We ran HSE06 in VASP 6.6.1 on 20 crystals that contain sulfur. What came out is the minimum direct gap and formation energy you see in the table. The mean atomic mass isn't a calculated result. It follows straight from the formula.

```
crystal,mean atomic mass (u),minimum direct gap (eV),formation energy (eV/atom)
Sr2CaS3 (P-3m1),51.92,4.06,-2.29
BaTiS4 (C2/c),52.24,2.49,-1.46
ScInS2 (R3m),55.97,2.22,-1.44
MgZnS2 (P3m1),38.45,3.64,-1.23
SrS3 (Aea2),45.95,2.18,-1.12
Mg2GaAgS4 (I-42m),44.31,3.35,-1.09
Sc4ZnAs4S (R3m),57.70,2.07,-1.04
MgZnS2 (R-3m),38.45,3.35,-0.96
CaWS4 (I4_1/a),58.69,1.81,-0.91
CdS (P3m1),72.23,2.13,-0.75
AlCu2BS4 (I-4),36.64,3.05,-0.70
Zn6SeS5 (P-62m),52.63,1.43,-0.59
CdPb2SeS2 (P-3m1),111.65,1.29,-0.56
Cd3Hg2SeS4 (I-4m2),94.56,1.04,-0.55
InAuS2 (R-3m),93.98,2.14,-0.48
ZnAg2GeSe2S2 (Fmm2),71.98,1.10,-0.43
CuAgHgGeS4 (I-4),71.61,1.16,-0.34
Ag2HgGeSe2S2 (Fmm2),88.88,0.85,-0.29
Ag2HgSnTe3S (Cc),118.74,0.34,-0.25
AgSbS (Pnma),87.23,0.95,-0.15
```

Put the minimum direct gap next to the formation energy. Mostly, when one goes up, the other goes down. But look at AlCu2BS4 and Sc4ZnAs4S. AlCu2BS4 has the larger minimum direct gap, 3.05 eV against 2.07 eV. Yet its formation energy is higher: −0.70 eV/atom against −1.04 eV/atom.